## Reading a table of volume per atom, lattice parameter b and band gap for crystals of space group Amm2 that contain phosphorus

Here we look at 6 crystals of space group Amm2 that contain phosphorus. For each one, the volume per atom, lattice parameter b and band gap were computed with PW91, using GPAW 26.7.0, and the results are collected in the table. We cannot tell from these calculations whether all of the crystals can be made. Some of them exist only on paper.

| crystal | volume per atom (Å³) | b (Å) | band gap (eV) |
|---|---|---|---|
| AlGa3P4 | 21.1 | 7.8222 | 1.5 |
| Al4As3P | 22.8 | 8.0219 | 1.4 |
| Al3InAs3P | 24.1 | 8.1599 | 1.4 |
| Al2In2As3P | 25.4 | 8.3268 | 0.7 |
| AlIn3As3P | 26.9 | 8.4812 | 0.2 |
| In4As3P | 28.5 | 8.6468 | 0.0 |

Scanning the lattice parameter b column, you will find the largest value for In4As3P, at 8.6468 Å, and the smallest for AlGa3P4, at 7.8222 Å. In this table, volume per atom and lattice parameter b put the crystals in identical order.